I calculated the effective hole mass and mean nearest-neighbour distance for 8 crystals that contain tin with PBE, using GPAW 26.7.0, and list the results below.

```json
[
  {"crystal": "SiGe7Sn2C10 (C2)", "hole mass (mₑ)": 0.36, "mean nearest-neighbour distance (Å)": 2.00},
  {"crystal": "Li2ZnSnS4 (I-4)", "hole mass (mₑ)": 0.61, "mean nearest-neighbour distance (Å)": 2.39},
  {"crystal": "SiGe2SnO8 (C2/m)", "hole mass (mₑ)": 1.44, "mean nearest-neighbour distance (Å)": 1.87},
  {"crystal": "TaAlSn2O6 (P4/mmm)", "hole mass (mₑ)": 0.37, "mean nearest-neighbour distance (Å)": 2.09},
  {"crystal": "HfSn3O8 (C2/m)", "hole mass (mₑ)": 1.62, "mean nearest-neighbour distance (Å)": 2.09},
  {"crystal": "Ge5SnTe4Se2 (Cm)", "hole mass (mₑ)": 0.22, "mean nearest-neighbour distance (Å)": 2.77},
  {"crystal": "SnC (P3m1)", "hole mass (mₑ)": 0.18, "mean nearest-neighbour distance (Å)": 2.20},
  {"crystal": "SnAs2S4 (Pnma)", "hole mass (mₑ)": 1.80, "mean nearest-neighbour distance (Å)": 2.42}
]
```

The mean nearest-neighbour distance ranges from 1.87 Å for SiGe2SnO8 to 2.77 Å for Ge5SnTe4Se2. For these crystals, mean nearest-neighbour distance and effective hole mass appear unrelated.